Computed lattice parameter c, volume per atom and lattice parameter b of crystals of space group P2/c that contain oxygen

For 7 crystals of space group P2/c that contain oxygen, lattice parameter c, volume per atom and lattice parameter b were calculated with LDA in VASP and are given in the table.

| crystal | c (Å) | volume per atom (Å³) | b (Å) |
|---|---|---|---|
| YTaO4 | 5.2480 | 11.8 | 5.353 |
| HfTiO4 | 5.6814 | 12.3 | 5.433 |
| ScNbO4 | 5.0375 | 11.2 | 5.605 |
| LaTaO4 | 5.4217 | 13.3 | 5.607 |
| MgWO4 | 4.8893 | 10.6 | 5.623 |
| ScTaO4 | 5.0644 | 11.3 | 5.625 |
| TaInO4 | 5.1318 | 11.8 | 5.758 |

A tendency showed between lattice parameter c and volume per atom: the two mostly rose together. HfTiO4 and LaTaO4 did not fit the tendency. HfTiO4 had the larger lattice parameter c, 5.6814 Å against 5.4217 Å, and still the smaller volume per atom, 12.3 Å³ against 13.3 Å³.